## Reading a table of minimum direct gap, surface energy, ionisation energy and electron affinity for films with (010) faces

Here we look at 13 films with (010) faces. For each one, the minimum direct gap, surface energy, ionisation energy and electron affinity were computed with PBEsol, using VASP 6.6.1, and the results are collected in the table.

| crystal | crystal structure | film | minimum direct gap (eV) | surface energy (J/m²) | ionisation energy (eV) | electron affinity (eV) |
|---|---|---|---|---|---|---|
| CaPbF4(010) | P2_1/m | 3.8 Å | 5.157 | 0.25 | 7.069 | 1.952 |
| PbCO3(010) | Pnma | 5.2 Å | 3.851 | 0.37 | 6.662 | 2.855 |
| ZnCdSeS(010) | Pmc2_1 | 7.0 Å | 1.758 | 0.38 | 5.771 | 4.013 |
| Bi3SbTe3S3(010) | Cm | 4.2 Å | 1.719 | 0.25 | 5.153 | 3.471 |
| ZnInAgTe3(010) | Cm | 4.5 Å | 1.397 | 0.25 | 5.099 | 3.702 |
| AlGa4InAs2P4(010) | Cm | 17.8 Å | 1.137 | 0.82 | 5.168 | 4.439 |
| GeSnN2(010) | Ima2 | 11.5 Å | 1.121 | 1.17 | 4.511 | 3.891 |
| Ga3InAs2P2(010) | Cm | 10.0 Å | 1.059 | 0.72 | 5.088 | 4.281 |
| Sc2S3(010) | C2/m | 21.9 Å | 0.967 | 0.59 | 5.388 | 4.439 |
| Sc3AlInN5(010) | Imm2 | 6.7 Å | 0.863 | 1.12 | 4.019 | 3.156 |
| Y4InN5(010) | Immm | 7.3 Å | 0.855 | 1.07 | 3.522 | 2.780 |
| Al2GaIn2As5(010) | Cm | 6.2 Å | 0.617 | 0.70 | 5.134 | 4.866 |
| Na2In3AgS6(010) | C2/m | 5.7 Å | 0.556 | 0.61 | 4.090 | 3.534 |

In this table, ionisation energy and minimum direct gap tend to move in the same direction, with a higher ionisation energy in most cases pairing with a larger minimum direct gap. Not every pair follows this rule. Sc2S3(010) has a higher ionisation energy than ZnInAgTe3(010) (5.388 eV against 5.099 eV), yet its minimum direct gap is smaller: 0.967 eV against 1.397 eV. If we take only the crystals that contain indium, there are 7 of them, and their mean minimum direct gap is 0.926 eV. The remaining ones come to 2.429 eV. For minimum direct gap, the table runs from 0.556 eV for Na2In3AgS6(010) up to 5.157 eV for CaPbF4(010).